Calculated values of work function and density of states near the Fermi level are given below for 11 films with (11-20) faces. All calculations were performed with r2SCAN in the unnamed code. The geometries used here were obtained from an earlier relaxation with PBEsol.

| crystal | crystal structure | film | work function (eV) | DOS within 0.2 eV of the Fermi level (states/eV per atom) |
|---|---|---|---|---|
| TaWMoP3(11-20) | P3m1 | 8.1 Å | 4.5 | 0.668 |
| Ta2Nb2C3(11-20) | R3m | 7.8 Å | 3.8 | 0.567 |
| AlNiCu(11-20) | P3m1 | 4.0 Å | 4.5 | 0.700 |
| ZnAl3C3(11-20) | R3m | 6.8 Å | 4.9 | 0.411 |
| TiTaC2(11-20) | R-3m | 6.2 Å | 3.9 | 0.438 |
| Y2Sc2Si3(11-20) | P-6m2 | 11.8 Å | 3.8 | 0.564 |
| HfTaNbC3(11-20) | P3m1 | 9.5 Å | 3.7 | 0.319 |
| Ti4HgPbC2(11-20) | P-6m2 | 6.3 Å | 3.6 | 0.884 |
| CoNiPd(11-20) | P3m1 | 6.5 Å | 4.5 | 0.737 |
| TaSi3C4(11-20) | P3m1 | 4.7 Å | 4.4 | 0.111 |
| AlCo2(11-20) | P-3m1 | 5.9 Å | 4.9 | 0.654 |

The density of states near the Fermi level is highest for Ti4HgPbC2(11-20) and lowest for TaSi3C4(11-20), with values of 0.884 states/eV per atom and 0.111 states/eV per atom respectively. Within this set, the density of states near the Fermi level and the work function vary without a clear connection. Among the listed crystals, 5 contain tantalum. Their mean density of states near the Fermi level is 0.421 states/eV per atom, compared with 0.658 states/eV per atom for the rest.